Here we have 8 point defects in crystals that contain magnesium, and for each of them the substitution energy, maximum gap near the Fermi level and maximum atomic spin moment as calculated with PBEsol. The calculations were run in Quantum ESPRESSO 7.5.

| crystal | crystal structure | defect | substitution energy (eV) | max. gap near the Fermi level (eV) | max. spin moment of an atom (μB) |
|---|---|---|---|---|---|
| MgZn4CdO6 | Pmm2 | Mn-doped, cell of 24 atoms | 0.3 | 0.3 | 3.7 |
| MgMn2O4 | Fddd | Co-doped, cell of 28 atoms | 2.1 | 0.3 | 3.1 |
| MgZnO2 | P3m1 | Ni-doped, cell of 36 atoms | 2.6 | 0.7 | 1.5 |
| Mg3ZnO4 | C2/m | Cu-doped, cell of 32 atoms | 2.3 | 2.0 | 0.6 |
| MgO | rock salt | N-doped, cell of 32 atoms | 6.0 | 4.0 | 0.5 |
| MgMoO4 | P2/c | Ta-doped, cell of 24 atoms | −0.6 | 2.6 | 0.1 |
| Mg2SiSnN4 | I-4 | In-doped, +3% biaxial strain in the (001) plane, cell of 32 atoms | 5.5 | 1.7 | 0.1 |
| LaMg2TaO6 | R-3 | Sr-doped, cell of 40 atoms | 3.6 | 4.2 | 0.1 |

If we compare the maximum atomic spin moment with the maximum gap near the Fermi level, the one generally rises as the other falls, though not in every case. One exception is N-doped MgO compared with In-doped Mg2SiSnN4. Although the maximum atomic spin moment of N-doped MgO is larger, at 0.5 μB against 0.1 μB, its maximum gap near the Fermi level of 4.0 eV is larger than the 1.7 eV of In-doped Mg2SiSnN4. The defects are neutral, and their energies refer to atoms exchanged with the pure elements.